The table below lists the density of states near the Fermi level and substitution energy of 17 strontium-doped crystals, all calculated with PBEsol in VASP.

```
crystal,crystal structure,defect,DOS within 0.4 eV of the Fermi level (states/eV per atom),substitution energy (eV)
CsRbSb2O6,Fm-3m,"Sr-doped, cell of 40 atoms",0.05,-5.0
RbFe2As2,I4/mmm,"Sr-doped, cell of 25 atoms",0.80,-1.0
BaRh2,cubic Laves,"Sr-doped, cell of 24 atoms",1.28,-0.3
CaPd5,P6/mmm,"Sr-doped, cell of 36 atoms",0.82,0.0
Ba3N,P6_3/mcm,"Sr-doped, cell of 24 atoms",0.86,0.0
BaMg2,P6_3/mmc,"Sr-doped, cell of 36 atoms",0.83,0.0
EuB6,Pm-3m,"Sr-doped, cell of 28 atoms",0.80,0.3
CaCuO2,P4/mmm,"Sr-doped, cell of 32 atoms",0.18,0.4
CaNi2,cubic Laves,"Sr-doped, cell of 24 atoms",0.79,0.7
LaSn3,Cu3Au type,"Sr-doped, cell of 32 atoms",0.55,0.8
LaB6,Pm-3m,"Sr-doped, cell of 56 atoms",0.13,0.9
LaCeFe2Si2,P4mm,"Sr-doped, cell of 24 atoms",1.33,1.1
LuAl2,cubic Laves,"Sr-doped, cell of 24 atoms",0.49,1.1
LaPt5,P6/mmm,"Sr-doped, cell of 36 atoms",0.64,1.4
ThTc2Si2,I4/mmm,"Sr-doped, +1.6% biaxial strain in the (001) plane, cell of 25 atoms",0.86,1.8
YNi5,P6/mmm,"Sr-doped, cell of 36 atoms",1.25,2.0
LaTi2O6,I-42m,"Sr-doped, cell of 36 atoms",0.50,3.2
```

The highest substitution energy in this table is that of Sr-doped LaTi2O6, 3.2 eV, while the lowest is that of Sr-doped CsRbSb2O6, −5.0 eV. Knowing the density of states near the Fermi level of a crystal in this table tells us little about its substitution energy. The defects are neutral, and their energies are for atoms exchanged with the pure elements.